Calculated minimum optical phonon frequency and elastic constant C11 of crystals that contain antimony

Listed here are 9 crystals that contain antimony with their minimum optical phonon frequency and elastic constant C11. I obtained every value from MACE-MPA-0 calculations run in MACE.

| crystal | structure | min. optical phonon at Γ (cm⁻¹) | C11 (GPa) |
|---|---|---|---|
| MnSbO3 | R3m | 160.14 | 141 |
| Li2TaSbO6 | R3 | 152.50 | 227 |
| LaMg2SbO6 | R-3 | 101.44 | 252 |
| Zr6ZnSb2 | P-62m | 74.14 | 167 |
| InSb | wurtzite | 35.34 | 64 |
| Cr2AlSbSe6 | R3 | 33.59 | 82 |
| Na7Pt4Sb | R3 | 28.22 | 26 |
| In6Sb2P3N | P3m1 | 20.08 | 76 |
| Mg3GaAu3Sb | R3m | 14.90 | 50 |

The elastic constant C11 is highest for LaMg2SbO6 and lowest for Na7Pt4Sb. I see a general tendency for elastic constant C11 and minimum optical phonon frequency to increase together. LaMg2SbO6 goes against this. Its elastic constant C11 is higher than that of MnSbO3 (252 GPa against 141 GPa), yet its minimum optical phonon frequency is lower (101.44 cm⁻¹ against 160.14 cm⁻¹). Among the 3 entries that contain oxygen, the elastic constant C11 averages 207 GPa. The remaining crystals average 78 GPa.